## Table of calculated density and volume per atom: crystals that contain vanadium

The table collects the calculated density and volume per atom of 10 crystals that contain vanadium, obtained with PBEsol as implemented in VASP 6.6.1. No calculation is required for the mean atomic mass, which is determined by the formula.

```
crystal	mean atomic mass (u)	density (g/cm³)	volume per atom (Å³)
HfTiNbVO8 (Cm)	41.52	5.620	12.3
V4GeSnC4 (Imm2)	44.32	5.329	13.8
Nd2VZnO6 (P4/mmm)	50.08	7.308	11.4
VSiGe (Fdd2)	50.55	6.293	13.3
VCr2 (cubic Laves)	51.64	7.070	12.1
Ti2NbVPdSi3 (Pmmm)	53.78	6.328	14.1
VW2Si6 (Immm)	65.24	8.268	13.1
TaVSi (P3m1)	86.66	9.308	15.5
Zr6VTe2 (P-62m)	94.83	7.513	21.0
V2MnCuTe7 (C2)	101.23	6.200	27.1
```

Values of the volume per atom range from 11.4 Å³ for Nd2VZnO6 to 27.1 Å³ for V2MnCuTe7. A broad positive relation between mean atomic mass and volume per atom is seen: the crystals with a higher mean atomic mass mostly show a larger volume per atom. The tendency does not hold for VCr2 and V4GeSnC4. With a mean atomic mass of 51.64 u, VCr2 exceeds V4GeSnC4 (44.32 u), but its volume per atom, 12.1 Å³, is smaller than that of V4GeSnC4, 13.8 Å³. Nd2VZnO6 and HfTiNbVO8 likewise run counter to the trend, since for Nd2VZnO6 a higher mean atomic mass (50.08 u versus 41.52 u) is accompanied by a smaller volume per atom (11.4 Å³ versus 12.3 Å³).